A table of density, lattice parameter b and volume per atom for crystals of space group Pm that contain tin

For 6 crystals of space group Pm that contain tin, the density, lattice parameter b and volume per atom were calculated with SCAN, using VASP. The results are gathered in the table below.

\begin{tabular}{lrrr}
\hline
crystal & density (g/cm³) & b (Å) & volume per atom (Å³) \\
\hline
Si5Sn7 & 4.8 & 4.26 & 27.865 \\
SiGeSn3 & 5.2 & 4.38 & 29.423 \\
SiGe5Sn2 & 5.2 & 4.14 & 25.299 \\
Si2Ge3SnPbC & 5.6 & 3.97 & 22.657 \\
HfGeSn4N8 & 6.2 & 3.39 & 15.933 \\
NbSi2Sn2PbC2 & 6.9 & 3.08 & 18.526 \\
\hline
\end{tabular}

There is a tendency in the table for the lattice parameter b to be larger where the volume per atom is larger. An exception is NbSi2Sn2PbC2. Its volume per atom (18.526 Å³) is larger than that of HfGeSn4N8 (15.933 Å³), while its lattice parameter b (3.08 Å) is smaller than that of HfGeSn4N8 (3.39 Å). Among the crystals in the table, SiGeSn3 has the largest lattice parameter b (4.38 Å), and NbSi2Sn2PbC2 has the smallest lattice parameter b (3.08 Å).